I calculated the band gaps of 8 crystals that contain titanium with r2SCAN, using VASP, and the table lists the results. The structures used here had been relaxed beforehand with PBEsol, not with the method of the calculations themselves. Mean atomic masses are taken from the formula of each crystal. They are not calculated results.

| crystal | structure | band gap (eV) | mean atomic mass (u) |
|---|---|---|---|
| TiSiO4 | P321 | 4.1 | 23.32 |
| CaTiSiO5 | C2/c | 3.5 | 24.50 |
| Sr3HfTiO7 | I4mm | 2.3 | 50.10 |
| BaTi2PbO6 | P4mm | 2.2 | 53.63 |
| TiNbMo2 | P2/m | 0.0 | 83.17 |
| Ti3Ir | Pm-3n | 0.0 | 83.96 |
| Ti2Nb2C3N | I4/mmm | 0.0 | 41.45 |
| TiTaVC3 | P3m1 | 0.0 | 52.63 |

I compared the 4 crystals that contain oxygen with the remainder. Their mean band gap is 3.0 eV, that of the others 0.0 eV. On the whole, the mean atomic mass is lower where the band gap is larger. The mean atomic mass of BaTi2PbO6 is higher than that of Ti2Nb2C3N (53.63 u against 41.45 u), even though BaTi2PbO6 has the larger band gap (2.2 eV against 0.0 eV).